The table lists the Fermi velocity and density of states near the Fermi level of 12 crystals of the Cu3Au type, calculated with LDA in FLEUR MaX-R8.1. All structures had been relaxed with PBEsol prior to the calculations reported here. The column for mean atomic mass reflects only the formula of each crystal, not any calculated property.

```
crystal  mean Fermi velocity (×10⁵ m/s)  DOS within 0.2 eV of the Fermi level (states/eV per atom)  mean atomic mass (u)
CuMo3                              6.21                                                        0.6                 87.85
Mn3Ge                              1.86                                                        1.2                 59.36
CrAu3                              4.39                                                        0.5                160.73
Ni3Pt                              2.40                                                        1.8                 92.79
NdPt3                              0.68                                                        4.1                182.37
MgAg3                             12.62                                                        0.3                 86.98
NiMo3                              5.44                                                        0.8                 86.64
NbRh3                              5.38                                                        0.6                100.41
NbCo3                              2.67                                                        1.0                 67.43
GaAg3                             11.39                                                        0.3                 98.33
NbIr3                              6.15                                                        0.4                167.39
AuPt3                              4.03                                                        1.1                195.55
```

In most pairs of crystals, the one whose density of states near the Fermi level is higher has the lower Fermi velocity. NiMo3 has a higher density of states near the Fermi level than CrAu3 (0.8 states/eV per atom against 0.5 states/eV per atom), yet its Fermi velocity is higher, at 5.44 ×10⁵ m/s against 4.39 ×10⁵ m/s. The Fermi velocity increases steadily down the group in the series NbCo3 2.67 ×10⁵ m/s, NbRh3 5.38 ×10⁵ m/s, NbIr3 6.15 ×10⁵ m/s. Of all entries, the highest Fermi velocity belongs to MgAg3 (12.62 ×10⁵ m/s) and the lowest Fermi velocity to NdPt3 (0.68 ×10⁵ m/s).